### Films that contain sulfur, with calculated minimum direct gap, electron affinity and ionisation energy

Values of minimum direct gap, electron affinity and ionisation energy for 6 films that contain sulfur. They were calculated in GPAW with PBE+D3. The crystal structures come from an earlier relaxation with r2SCAN.

\begin{tabular}{lrrrrr}
\hline
crystal & crystal structure & film & minimum direct gap (eV) & electron affinity (eV) & ionisation energy (eV) \\
\hline
KBiS2(10-10) & R-3m & 4.8 Å & 0.46 & 3.30 & 3.760 \\
BiSI(010) & Pnma & 8.3 Å & 2.09 & 3.66 & 5.714 \\
AgGaS2(110) & I-42d & 4.1 Å & 2.81 & 3.67 & 6.268 \\
CdHgSeS(11-20) & R3m & 8.6 Å & 1.09 & 4.55 & 5.642 \\
AlGaS3(001) & C2/m & 6.8 Å & 2.31 & 4.59 & 6.650 \\
SnS2(001) & Fd-3m & 10.4 Å & 0.96 & 5.01 & 5.970 \\
\hline
\end{tabular}

The highest ionisation energy is that of AlGaS3(001), at 6.650 eV. The lowest ionisation energy is that of KBiS2(10-10), at 3.760 eV. The minimum direct gap follows the ionisation energy in most cases. A higher ionisation energy tends to mean a larger minimum direct gap. AlGaS3(001) goes against this: its ionisation energy is higher than that of AgGaS2(110) (6.650 eV against 6.268 eV), yet its minimum direct gap is smaller (2.31 eV against 2.81 eV). For BiSI(010) and CdHgSeS(11-20), the ionisation energy is close (5.714 eV, 5.642 eV). The minimum direct gap is 2.09 eV for BiSI(010) and 1.09 eV for CdHgSeS(11-20).